This brief covers 11 crystals of space group P4/mmm that contain iodine. The maximum zone-centre phonon frequency without LO shift and formation energy in the table come from my PBEsol calculations in GPAW 26.7.0.

| crystal | max. phonon at Γ, no LO shift (cm⁻¹) | formation energy (eV/atom) |
|---|---|---|
| K4HI3 | 492.94 | -1.2294 |
| Cs2LiBiI6 | 181.34 | -1.1973 |
| Na3I2Br | 172.06 | -1.3687 |
| SrCaSbI | 168.54 | -1.2957 |
| LiTlI2 | 143.02 | -0.9125 |
| Tl2SnPbI6 | 129.16 | -0.6037 |
| Na2SnPbI6 | 125.27 | -0.8323 |
| NaTlI2 | 108.22 | -1.0098 |
| Tl3I2Br | 97.81 | -0.7700 |
| Cs3I2Br | 88.06 | -1.7782 |
| KGeI2Br | 77.12 | -1.0219 |

In this table, the maximum zone-centre phonon frequency without LO shift and the formation energy show no clear relation. The 4 crystals that contain thallium have a mean formation energy of -0.8240 eV/atom. The others average -1.2462 eV/atom. The formation energy is highest for Tl2SnPbI6 and lowest for Cs3I2Br, at -0.6037 eV/atom and -1.7782 eV/atom respectively.